Density, minimum direct gap and volume per atom across crystals that contain magnesium

The table lists density, minimum direct gap and volume per atom for 11 crystals that contain magnesium, calculated with PBE+D3(BJ) in the unnamed code. The mean atomic mass is not a calculated result but follows from the formula.

```
crystal             density (g/cm³)  minimum direct gap (eV)  mean atomic mass (u)  volume per atom (Å³)
MgCdPI (P3m1)                  4.01                      0.5                  73.6                  30.5
MgCd5Se6 (P3m1)                5.22                      0.8                  88.3                  28.1
MgSbSe3 (R-3)                  4.93                      1.1                  76.6                  25.8
MgCd5S6 (P3m1)                 4.38                      1.4                  64.9                  24.6
Mg2BrCl3 (P3m1)                2.80                      4.6                  39.1                  23.2
MgAu2SiS4 (Pmn2_1)             5.73                      1.8                  71.8                  20.8
Mg3Sn5O8 (P4mm)                4.79                      1.3                  49.7                  17.2
MgSnO2 (Imma)                  4.43                      1.8                  43.8                  16.4
MgHfO3 (P4mm)                  6.04                      2.4                  50.2                  13.8
CaMg2HgO4 (R3m)                6.27                      1.5                  44.2                  11.7
MgZnH4O4 (C2/m)                3.25                      3.4                  15.8                   8.1
```

The volume per atom and the mean atomic mass largely follow each other: a larger volume per atom usually comes with a higher mean atomic mass. Mg2BrCl3 departs from this. Its volume per atom is larger than that of MgHfO3 (23.2 Å³ against 13.8 Å³), yet its mean atomic mass is lower (39.1 u against 50.2 u).

Averaged over the 5 crystals that contain oxygen, the volume per atom is 13.4 Å³. For the rest it is 25.5 Å³. The volume per atom ranges from 8.1 Å³ for MgZnH4O4 to 30.5 Å³ for MgCdPI.